**Results for crystals that contain oxygen: volume per atom, formation energy and maximum atomic spin moment**

Below are the volume per atom, formation energy and maximum atomic spin moment of 10 crystals that contain oxygen. They were calculated, not measured. The method was PBE+U, and the program was VASP. Whether all of these crystals can be made is not settled by calculations of this kind. Some are known only on paper.

```
crystal     structure  volume per atom (Å³)  formation energy (eV/atom)  max. spin moment of an atom (μB)
Na8CrO6        P6_3cm                  14.9                       −1.71                               2.0
Ba2Ni2CuO5       Cmmm                  15.5                       −1.76                               1.7
Mg3TlNiO6        R-3c                  11.3                       −1.83                               1.4
V2FePb2O8      P2_1/m                  15.8                       −2.04                               3.7
NbTlFeO4       P4_322                  15.0                       −2.09                               3.8
Ni6OF11          Amm2                  11.5                       −2.19                               1.9
SrMn2O5            C2                  11.8                       −2.19                               3.3
FeRuP6O18         P-1                  14.9                       −2.41                               4.4
Sr2MnGe2O7    P-42_1m                  15.8                       −2.62                               4.6
Y2VMnO6        P2_1/c                  11.7                       −3.16                               3.9
```

The maximum atomic spin moment ranges from 1.4 μB for Mg3TlNiO6 to 4.6 μB for Sr2MnGe2O7. Crystals with a larger maximum atomic spin moment mostly have a lower formation energy. V2FePb2O8 does not fit this pattern when set beside Ni6OF11. Its maximum atomic spin moment is larger, 3.7 μB against 1.9 μB. Its formation energy is higher, −2.04 eV/atom against −2.19 eV/atom. The 3 crystals that contain nickel have a mean maximum atomic spin moment of 1.7 μB. The others have a mean of 3.7 μB.